The table below lists the shear modulus, bulk modulus and maximum zone-centre phonon frequency without LO shift of 9 crystals of space group C2/m, all calculated with PBE in the unnamed code.

```
crystal,shear modulus (GPa),bulk modulus (GPa),"max. phonon at Γ, no LO shift (cm⁻¹)"
Sc4AlN5,148.08,202.9,640
Cu3Au5Sn8,24.99,74.9,189
Cu3AuSn4,30.19,76.7,205
Sc4GaN5,128.15,196.7,605
Sc5In2N7,120.99,186.5,602
K2MgFeF6,26.71,53.1,430
Sc4InN5,130.31,189.8,581
Cd2Sb2O7,22.63,76.4,791
Sc4AlInN6,127.59,195.8,662
```

For bulk modulus, Sc4AlN5 sits at the upper end of the table with 202.9 GPa and K2MgFeF6 at the lower end with 53.1 GPa. On the whole, crystals with a higher bulk modulus also have a higher shear modulus, though the rule is not strict. The trend is not without exceptions. The bulk modulus of Cd2Sb2O7 is higher than that of K2MgFeF6, 76.4 GPa compared with 53.1 GPa, but the shear modulus of Cd2Sb2O7 is lower: 22.63 GPa against 26.71 GPa. Moving one element down its group, the bulk modulus falls at every step: Sc4AlN5 202.9 GPa, Sc4GaN5 196.7 GPa, Sc4InN5 189.8 GPa.